## Defect formation energy, maximum shift of a host atom and outward shift of the neighbours across a set of point defects in crystals that contain cobalt

For 7 point defects in crystals that contain cobalt, we collect here the defect formation energy, maximum shift of a host atom and outward shift of the neighbours as calculated with PET-OMat-S using UPET.

| crystal | crystal structure | defect | defect formation energy (eV) | max. shift of a host atom (Å) | mean outward shift of neighbours (Å) |
|---|---|---|---|---|---|
| CeCoSi | P4/nmm | Ce-on-Co antisite, cell of 24 atoms | 2.9 | 0.4 | 0.37 |
| TaCo2 | R-3m | Ta vacancy, +1% biaxial strain in the (111) plane, cell of 23 atoms | 1.8 | 0.3 | -0.05 |
| ZrCo2Si2 | I4/mmm | Si vacancy, cell of 24 atoms | 3.3 | 0.1 | -0.09 |
| Nb2MnCoSb2 | R3m | Nb vacancy (10-fold site), cell of 23 atoms | 1.8 | 0.1 | -0.01 |
| TaNbCo6 | P4/mmm | Co vacancy (next to 8 Co and 4 Nb), cell of 31 atoms | 1.8 | 0.1 | -0.01 |
| VFeCoSi | F-43m | Co-on-V antisite, cell of 32 atoms | 0.9 | 0.0 | 0.01 |
| AlCo | CsCl type | Co-on-Al antisite, cell of 32 atoms | 0.5 | 0.0 | 0.00 |

Looking down the table, the crystals with a larger maximum shift of a host atom mostly show a higher defect formation energy as well. Not every crystal follows this pattern. Compare the Ta vacancy in TaCo2 and the Si vacancy in ZrCo2Si2, whose maximum shift of a host atom values are 0.3 Å and 0.1 Å, respectively. Although the maximum shift of a host atom of the Ta vacancy in TaCo2 is larger, its defect formation energy (1.8 eV) is lower than that of the Si vacancy in ZrCo2Si2 (3.3 eV).